Crystals that contain iron: mean nearest-neighbour distance, density and density of states near the Fermi level

For 15 crystals that contain iron, I calculated the mean nearest-neighbour distance, density and density of states near the Fermi level with PBE in VASP. The results are in the table below.

```json
[
  {"crystal": "MnFeNi4Pt2 (Pmm2)", "mean nearest-neighbour distance (Å)": 2.540, "density (g/cm³)": 12.110, "DOS within 0.2 eV of the Fermi level (states/eV per atom)": 0.70},
  {"crystal": "Fe2CoRu (P4/mmm)", "mean nearest-neighbour distance (Å)": 2.502, "density (g/cm³)": 9.127, "DOS within 0.2 eV of the Fermi level (states/eV per atom)": 1.22},
  {"crystal": "Fe2CoPd (P-6m2)", "mean nearest-neighbour distance (Å)": 2.531, "density (g/cm³)": 9.059, "DOS within 0.2 eV of the Fermi level (states/eV per atom)": 1.26},
  {"crystal": "NbFe3 (Fm-3m)", "mean nearest-neighbour distance (Å)": 2.552, "density (g/cm³)": 8.449, "DOS within 0.2 eV of the Fermi level (states/eV per atom)": 0.54},
  {"crystal": "CrFe3 (R-3m)", "mean nearest-neighbour distance (Å)": 2.486, "density (g/cm³)": 8.334, "DOS within 0.2 eV of the Fermi level (states/eV per atom)": 1.40},
  {"crystal": "Cr3Fe3Ge2 (P-6m2)", "mean nearest-neighbour distance (Å)": 2.490, "density (g/cm³)": 8.064, "DOS within 0.2 eV of the Fermi level (states/eV per atom)": 0.86},
  {"crystal": "Mn3Fe2Ni5 (P4/mmm)", "mean nearest-neighbour distance (Å)": 2.502, "density (g/cm³)": 7.822, "DOS within 0.2 eV of the Fermi level (states/eV per atom)": 0.95},
  {"crystal": "LaFe2Ge2 (I4/mmm)", "mean nearest-neighbour distance (Å)": 2.530, "density (g/cm³)": 7.559, "DOS within 0.2 eV of the Fermi level (states/eV per atom)": 0.81},
  {"crystal": "FeAuSe2 (R3m)", "mean nearest-neighbour distance (Å)": 2.424, "density (g/cm³)": 7.102, "DOS within 0.2 eV of the Fermi level (states/eV per atom)": 1.09},
  {"crystal": "FeCo2Se4 (C2/m)", "mean nearest-neighbour distance (Å)": 2.388, "density (g/cm³)": 6.981, "DOS within 0.2 eV of the Fermi level (states/eV per atom)": 0.57},
  {"crystal": "ScFe5 (P6/mmm)", "mean nearest-neighbour distance (Å)": 2.477, "density (g/cm³)": 6.756, "DOS within 0.2 eV of the Fermi level (states/eV per atom)": 0.91},
  {"crystal": "BaHfFe2Si2 (P4mm)", "mean nearest-neighbour distance (Å)": 2.528, "density (g/cm³)": 6.547, "DOS within 0.2 eV of the Fermi level (states/eV per atom)": 0.75},
  {"crystal": "Fe2TeO (P2_1/m)", "mean nearest-neighbour distance (Å)": 2.095, "density (g/cm³)": 6.060, "DOS within 0.2 eV of the Fermi level (states/eV per atom)": 0.70},
  {"crystal": "TiFeH2 (Pmma)", "mean nearest-neighbour distance (Å)": 1.769, "density (g/cm³)": 5.631, "DOS within 0.2 eV of the Fermi level (states/eV per atom)": 0.71},
  {"crystal": "CaMnFeP2 (I-4m2)", "mean nearest-neighbour distance (Å)": 2.384, "density (g/cm³)": 4.777, "DOS within 0.2 eV of the Fermi level (states/eV per atom)": 0.86}
]
```

- The largest mean nearest-neighbour distance belongs to NbFe3 (2.552 Å), and the smallest mean nearest-neighbour distance to TiFeH2 (1.769 Å).
- Crystals with a higher density tend, on the whole, to have a larger mean nearest-neighbour distance as well.
- An exception can be seen in CrFe3, whose density (8.334 g/cm³) is higher than that of BaHfFe2Si2 (6.547 g/cm³), while its mean nearest-neighbour distance (2.486 Å) is smaller than that of BaHfFe2Si2 (2.528 Å).

The densities here are likely to be slightly too low, since PBE usually gives volumes somewhat larger than measured.